## Films that contain selenium: calculated surface energy, mean nearest-neighbour distance, electron affinity and minimum direct gap

The following table summarizes calculated surface energy, mean nearest-neighbour distance, electron affinity and minimum direct gap for 15 films that contain selenium. The calculations employed r2SCAN+D3(BJ) as implemented in the unnamed code.

```
crystal,crystal structure,film,surface energy (J/m²),mean nearest-neighbour distance (Å),electron affinity (eV),minimum direct gap (eV)
Zn2BeTeSe2(11-20),P3m1,4.0 Å,0.462,2.2947,2.83,3.2
Ag2HgGeSe4(100),I-42m,14.7 Å,0.548,2.4497,5.34,0.8
BaSe2(010),C2/c,4.8 Å,0.544,2.6492,3.84,1.7
Zn4CdTe4Se(100),Imm2,6.4 Å,0.473,2.5407,3.52,2.1
Ag2SnSeS2(100),Cmc2_1,12.2 Å,0.330,2.4327,4.39,1.2
ZnCd2Se2S(100),I-4m2,10.5 Å,0.541,2.4657,4.08,1.8
SrAgBiSe3(010),P2_1/m,6.3 Å,0.772,2.7222,3.81,1.2
Zn2SeS(11-20),P3m1,7.8 Å,0.552,2.3054,3.29,3.0
InCuSe2(110),I-42d,10.2 Å,0.562,2.4206,4.31,0.8
Ag2SeO4(001),Fddd,15.7 Å,0.502,1.8585,5.39,1.1
Sc4Se2SO3(100),C2,4.4 Å,0.525,2.1673,3.45,2.1
Ba2HfSe4(100),I4/mmm,12.8 Å,0.561,2.7711,3.57,1.2
NaAuSe(11-20),P6_3/mmc,4.4 Å,0.517,2.5414,2.90,1.1
Sr5TeSe4(001),I4/m,9.4 Å,0.492,3.1029,2.05,2.6
ZnCdSeS(11-20),R3m,12.0 Å,0.417,2.3962,3.99,1.9
```

Separating the 3 crystals that contain tellurium from the rest gives mean minimum direct gap values of 2.6 eV and 1.5 eV, respectively. The minimum direct gap generally runs counter to the electron affinity, being smaller in crystals whose electron affinity is larger. This tendency is not without exceptions. Although ZnCdSeS(11-20) has the larger electron affinity (3.99 eV against 2.90 eV for NaAuSe(11-20)), its minimum direct gap of 1.9 eV is larger than that of NaAuSe(11-20), 1.1 eV.